# Computed values for crystals that contain selenium: birefringence and refractive index

The table covers 9 crystals that contain selenium. Its columns give the birefringence and refractive index, as calculated with r2SCAN+D4 in the unnamed plane-wave code.

| crystal | structure | birefringence, extraordinary less ordinary index | long-wavelength refractive index |
|---|---|---|---|
| MgSe | R3m | 0.0095 | 2.059 |
| MgSe | P6_3mc | 0.0044 | 2.060 |
| Mg6SeS5 | P-62m | 0.0027 | 2.253 |
| Zn4SeS3 | P-43m | 0.0000 | 2.380 |
| MgSe | zinc blende | 0.0000 | 2.059 |
| Cd4SeS3 | P-43m | 0.0000 | 2.398 |
| MgSe | rock salt | 0.0000 | 2.400 |
| Mg6Se5S | P-62m | −0.0015 | 2.380 |
| MgSe | NiAs type | −0.0025 | 2.412 |

The birefringence ranges from -0.0025 for MgSe (NiAs type) to 0.0095 for MgSe (R3m). The table shows a tendency. The higher the refractive index, the lower the birefringence, in most cases. Mg6SeS5 goes against this tendency when set beside MgSe (zinc blende). Its refractive index is higher (2.253 against 2.059). Its birefringence is higher (0.0027 against 0.0000). MgSe (rock salt) is another exception. Its refractive index of 2.400 is higher than that of Mg6Se5S (2.380), yet its birefringence of 0.0000 is higher than the -0.0015 of Mg6Se5S.